# Point defects in crystals that contain silicon: calculated substitution energy and maximum gap near the Fermi level

We calculated the substitution energy and maximum gap near the Fermi level of 8 point defects in crystals that contain silicon with PBEsol in CP2K 2026.2. The results are collected in the table.

```
crystal     crystal structure                      defect  substitution energy (eV)  max. gap near the Fermi level (eV)
Si                    diamond  Mo-doped, cell of 54 atoms                      3.30                                0.21
Si3Ge                      R3  Ga-doped, cell of 24 atoms                      0.41                                0.34
Zr3SiGe2N8               Imm2  Nb-doped, cell of 28 atoms                      1.39                                0.80
SiC                       R3m   B-doped, cell of 40 atoms                      2.06                                1.35
Si5GeN8                  R-3m   C-doped, cell of 28 atoms                      3.88                                1.38
TiSiO4                  F-43m  Sb-doped, cell of 24 atoms                      6.82                                1.82
Si3GeO8                  Immm  Ga-doped, cell of 36 atoms                      4.25                                3.45
SiO2                   P3_221  Se-doped, cell of 27 atoms                      7.85                                4.05
```

As a tendency, the maximum gap near the Fermi level is larger for the crystals with a higher substitution energy. The tendency fails for Mo-doped Si and Nb-doped Zr3SiGe2N8. Although Mo-doped Si has the higher substitution energy, 3.30 eV against 1.39 eV, its maximum gap near the Fermi level of 0.21 eV is smaller than the 0.80 eV of Nb-doped Zr3SiGe2N8.